# Crystals that contain niobium: maximum zone-centre phonon frequency without LO shift and mean nearest-neighbour distance

The table lists maximum zone-centre phonon frequency without LO shift and mean nearest-neighbour distance for 12 crystals that contain niobium, calculated with PBEsol in the unnamed plane-wave code.

| crystal | structure | max. phonon at Γ, no LO shift (cm⁻¹) | mean nearest-neighbour distance (Å) |
|---|---|---|---|
| NbMoGe4 | P4/mmm | 251.52 | 2.7054 |
| Nb4WMo5 | P4/mmm | 264.68 | 2.7511 |
| NbCo4Mo | C2/m | 299.03 | 2.4898 |
| TiNbSi2 | Immm | 389.53 | 2.5663 |
| TaNbP2 | P-6 | 415.37 | 2.4255 |
| ZrTiNbN3 | Imm2 | 581.46 | 2.1568 |
| Nb2RuC | P6_3/mmc | 648.34 | 2.3096 |
| Nb3MoN4 | P-6m2 | 658.82 | 2.1750 |
| Ti2NbMoN2 | Imm2 | 674.75 | 2.0330 |
| TiNbCN | P4mm | 688.07 | 2.1531 |
| TaNb3V2C6 | C2/m | 725.64 | 2.1359 |
| NbNF | Cmmm | 829.52 | 2.0401 |

Maximum zone-centre phonon frequency without LO shift ranges from 251.52 cm⁻¹ for NbMoGe4 to 829.52 cm⁻¹ for NbNF. The table shows a tendency toward a lower maximum zone-centre phonon frequency without LO shift in crystals with a larger mean nearest-neighbour distance.

Compare TaNb3V2C6 and Ti2NbMoN2: mean nearest-neighbour distance 2.1359 Å against 2.0330 Å, maximum zone-centre phonon frequency without LO shift 725.64 cm⁻¹ against 674.75 cm⁻¹. Here the larger mean nearest-neighbour distance comes with a maximum zone-centre phonon frequency without LO shift that is higher. The mean maximum zone-centre phonon frequency without LO shift is 686.52 cm⁻¹ among the 5 crystals that contain nitrogen and 427.73 cm⁻¹ among the others. Whether each crystal can be synthesized is not established by these calculations, and some are known only on paper.